A table of crystals of space group P3m1 that contain sulfur with transverse speed of sound, Poisson's ratio, elastic constant C33 and volume per atom

The table below has 12 crystals of space group P3m1 that contain sulfur in it. The columns are transverse speed of sound, Poisson's ratio, elastic constant C33 and volume per atom. None of it is measured. It all comes from Stillinger-Weber runs in LAMMPS.

```
crystal,transverse speed of sound (km/s),Poisson's ratio,C33 (GPa),volume per atom (Å³)
Cd6Te3Se2S,2.1,0.28,88.82,30.20
Cd5HgSe3S3,2.4,0.26,108.72,26.30
Zn5CdSe2S4,2.7,0.32,138.40,21.61
Cd4Se3S,2.5,0.25,106.28,26.95
Zn3CdTeS3,2.8,0.32,131.75,23.30
Cd4Te2SeS,2.1,0.28,90.28,29.93
Zn2Hg2TeSe2S,1.9,0.34,103.48,25.79
Hg2TeS,1.4,0.36,82.85,29.01
Hg4SeS3,1.7,0.34,100.23,25.83
CdHgS2,2.3,0.29,115.41,24.98
Cd8TeSe3S4,2.5,0.25,106.91,26.91
Cd4Hg2Se3S3,2.2,0.28,104.29,26.35
```

Now compare the elastic constant C33 with the volume per atom. A higher elastic constant C33 mostly comes with a smaller volume per atom. Here's an exception. The elastic constant C33 of Cd4Se3S, 106.28 GPa, is higher than the 100.23 GPa of Hg4SeS3. Even so, the volume per atom of Cd4Se3S is larger: 26.95 Å³, where Hg4SeS3 has 25.83 Å³. There are 3 crystals here that contain zinc. On average their volume per atom is 23.57 Å³, against 27.38 Å³ for the remaining ones. The volume per atom runs from 21.61 Å³ for Zn5CdSe2S4 up to 30.20 Å³ for Cd6Te3Se2S.